For 7 films that contain nickel, the maximum atomic spin moment, mean nearest-neighbour distance and surface energy given below were computed with SIESTA at the LDA level.

| crystal | crystal structure | film | max. spin moment of an atom (μB) | mean nearest-neighbour distance (Å) | surface energy (J/m²) |
|---|---|---|---|---|---|
| CoNi(11-20) | WC type | 4.9 Å | 1.9 | 2.35 | 3.48 |
| FeNi(100) | Pmmn | 3.8 Å | 2.9 | 2.32 | 3.33 |
| FeNiPd(010) | Imm2 | 8.8 Å | 3.1 | 2.45 | 2.93 |
| CoNi2(0001) | CdI2 type | 12.0 Å | 1.6 | 2.39 | 2.82 |
| NiPd(11-20) | R-3m | 5.3 Å | 0.9 | 2.43 | 2.55 |
| CoNiPd2(110) | Pmmm | 4.3 Å | 1.9 | 2.43 | 2.24 |
| MnNiSb(110) | half-Heusler | 4.1 Å | 3.8 | 2.37 | 1.72 |

Among the crystals considered, MnNiSb(110) has the largest maximum atomic spin moment (3.8 μB), while NiPd(11-20) has the smallest (0.9 μB). The present results reveal no clear association between maximum atomic spin moment and mean nearest-neighbour distance.